We report the effective electron mass and density of 6 crystals of space group R3m that contain sulfur. All values were computed with rVV10 in VASP.

\begin{tabular}{lrr}
\hline
crystal & electron mass (mₑ) & density (g/cm³) \\
\hline
SrCaTeS & 0.4 & 3.966 \\
Ge4Se3S & 0.4 & 4.824 \\
Ge4SeS3 & 0.3 & 4.262 \\
InBiS3 & 0.2 & 5.588 \\
InBi2SbS6 & 0.2 & 5.530 \\
GeSb2Te2S2 & 0.2 & 5.311 \\
\hline
\end{tabular}

Crystals with a higher density tend to have a smaller effective electron mass. The trend is not strict. The trend does not hold for Ge4Se3S and Ge4SeS3. Ge4Se3S has a density of 4.824 g/cm³, which is higher than the 4.262 g/cm³ of Ge4SeS3. Its effective electron mass of 0.4 mₑ is still larger than the 0.3 mₑ of Ge4SeS3.